Calculated substitution energy, change in volume per atom and distance to the site's neighbours for yttrium-doped crystals

Each of the 13 yttrium-doped crystals in the table was calculated with MACE-MPA-0 in MACE 0.3.16, and the table gives the resulting substitution energy, change in volume per atom and distance to the site's neighbours.

| crystal | crystal structure | defect | substitution energy (eV) | change in volume (%) | mean distance to neighbours (Å) |
|---|---|---|---|---|---|
| SrTiO3 | I4/mcm | Y-doped, cell of 40 atoms | 1.94 | 3.81 | 2.18 |
| Zr3HfO8 | I-42m | Y-doped, cell of 48 atoms | 1.03 | 1.32 | 2.25 |
| ZrHf3O8 | Pmm2 | Y-doped, cell of 24 atoms | 2.11 | 4.07 | 2.27 |
| LaNdH6 | R-3m | Y-doped, cell of 32 atoms | -0.03 | -1.30 | 2.29 |
| Sc3Al2N5 | C2/m | Y-doped, cell of 30 atoms | 1.24 | 2.03 | 2.31 |
| HfTaC2 | R-3m | Y-doped, cell of 28 atoms | 1.78 | 1.72 | 2.39 |
| HfC | rock salt | Y-doped, cell of 32 atoms | 2.29 | 1.66 | 2.41 |
| Cu2ZnSnS4 | I-4 | Y-doped, cell of 32 atoms | -3.01 | 1.00 | 2.59 |
| Cu2ZnSnSe4 | I-42m | Y-doped, cell of 32 atoms | -2.58 | 0.62 | 2.71 |
| BaTiO3 | P4mm | Y-doped, cell of 40 atoms | -1.08 | -0.64 | 2.80 |
| SrHfP2 | R-3m | Y-doped, cell of 28 atoms | -0.73 | -1.67 | 2.90 |
| CaMgSi | Pnma | Y-doped, cell of 24 atoms | -0.18 | -0.96 | 3.25 |
| La4Bi3 | I-43d | Y-doped, cell of 28 atoms | 0.35 | -0.94 | 3.51 |

There is a general tendency for a higher substitution energy to go with a larger change in volume per atom. A departure from this pattern is seen for Y-doped LaNdH6 and Y-doped Cu2ZnSnS4. Their substitution energies are -0.03 eV and -3.01 eV, so Y-doped LaNdH6 has the higher substitution energy, but the changes in volume per atom are -1.30 % and 1.00 %, so the change in volume per atom of Y-doped LaNdH6 is smaller.

Likewise, Y-doped CaMgSi has the higher substitution energy when set against Y-doped Cu2ZnSnSe4, at -0.18 eV versus -2.58 eV, while its change in volume per atom, at -0.96 %, is smaller than the 0.62 % of Y-doped Cu2ZnSnSe4. Of the crystals in the table, 5 contain hafnium. Their mean substitution energy is 1.30 eV, against -0.42 eV for the others.